The table contains 8 silicon-doped crystals that contain gallium. For each crystal it shows the distance to the site's neighbours, change in volume per atom, substitution energy and density of states near the Fermi level, calculated with PBE in the unnamed plane-wave code.

| crystal | crystal structure | defect | mean distance to neighbours (Å) | change in volume (%) | substitution energy (eV) | DOS within 0.4 eV of the Fermi level (states/eV per atom) |
|---|---|---|---|---|---|---|
| Ga6SbAs3PN | Cm | Si-doped, cell of 48 atoms | 2.3779 | −0.333 | 1.05 | 0.10 |
| Al2Ga2AsPN2 | P2 | Si-doped, cell of 32 atoms | 2.3963 | 0.341 | 1.90 | 0.18 |
| Ti2AlGa | Pmmm | Si-doped, cell of 32 atoms | 2.7924 | −0.736 | −0.32 | 0.79 |
| GaInSbN | R3m | Si-doped, cell of 28 atoms | 1.7596 | 0.100 | −0.12 | 0.23 |
| AlGaPN | R3m | Si-doped, cell of 28 atoms | 1.9199 | 0.106 | 2.12 | 0.18 |
| AlGaFeCo | P4mm | Si-doped, cell of 32 atoms | 2.4193 | −0.905 | −0.88 | 0.71 |
| GaAs | NiAs type | Si-doped, cell of 36 atoms | 2.6162 | −0.410 | 0.32 | 0.46 |
| GaB2Sb2As | P3m1 | Si-doped, cell of 24 atoms | 2.5479 | 4.427 | −0.42 | 0.19 |

When the crystals are compared by substitution energy, those with a higher substitution energy mostly have a lower density of states near the Fermi level. Compare Si-doped GaAs and Si-doped GaB2Sb2As. Si-doped GaAs has the higher substitution energy, 0.32 eV against −0.42 eV. Its density of states near the Fermi level, however, is higher: 0.46 states/eV per atom against 0.19 states/eV per atom.

All defects here carry no charge. Their energies refer to atoms exchanged with the pure elements.